Density, mean nearest-neighbour distance and Fermi velocity of crystals with the fcc structure

For 15 crystals with the fcc structure, the density, mean nearest-neighbour distance and Fermi velocity were calculated with TPSS using VASP 6.6.1, and the results are given below.

```
crystal,density (g/cm³),mean nearest-neighbour distance (Å),mean Fermi velocity (×10⁵ m/s)
Sn,7.3,3.37,14.6
In,7.3,3.33,14.5
Ta,16.2,2.97,5.8
Nb,8.4,2.97,5.1
Ag,10.5,2.89,14.2
W,18.8,2.84,4.4
Al,2.8,2.84,14.1
Mo,10.0,2.82,5.4
Pt,21.1,2.79,4.2
Pd,11.9,2.76,2.9
Rh,12.4,2.69,6.1
Ru,12.4,2.68,6.8
Cr,7.5,2.53,3.3
Co,9.2,2.46,3.9
Ni,9.3,2.46,3.0
```

As a tendency, the mean nearest-neighbour distance was larger for crystals with a higher Fermi velocity. Ru and W did not follow this tendency. Ru had the higher Fermi velocity of the two (6.8 ×10⁵ m/s against 4.4 ×10⁵ m/s), but its mean nearest-neighbour distance of 2.68 Å was smaller than the 2.84 Å of W.